This table covers 7 indium-doped crystals. For each it gives distance to the site's neighbours, change in volume per atom and substitution energy, as calculated with PET-OMAD-S using UPET 0.3.1.

| crystal | crystal structure | defect | mean distance to neighbours (Å) | change in volume (%) | substitution energy (eV) |
|---|---|---|---|---|---|
| Mg5Ge | R32 | In-doped, cell of 24 atoms | 3.123 | 0.400 | -0.2 |
| ZnSnAs2 | P-4m2 | In-doped, cell of 32 atoms | 2.627 | 1.905 | 0.2 |
| Li3Pb | Fm-3m | In-doped, cell of 32 atoms | 2.895 | -0.341 | 0.3 |
| GaCuSe2 | I-42d | In-doped, cell of 32 atoms | 2.591 | 1.466 | 0.3 |
| Ti2CuS4 | spinel | In-doped, cell of 28 atoms | 2.416 | 3.384 | 0.8 |
| Li4Ag2PbBi | R3m | In-doped, cell of 32 atoms | 2.932 | 2.255 | 0.9 |
| AlCoO3 | R-3 | In-doped, cell of 40 atoms | 2.113 | 2.857 | 4.8 |

The change in volume per atom is largest for In-doped Ti2CuS4 (3.384 %) and smallest for In-doped Li3Pb (-0.341 %). In general, the higher the substitution energy, the larger the change in volume per atom. Compare In-doped Li3Pb and In-doped ZnSnAs2. The substitution energy is higher for In-doped Li3Pb (0.3 eV) than for In-doped ZnSnAs2 (0.2 eV). The change in volume per atom is smaller for In-doped Li3Pb (-0.341 %) than for In-doped ZnSnAs2 (1.905 %). The defects are neutral. Their energies are for atoms exchanged with the pure elements.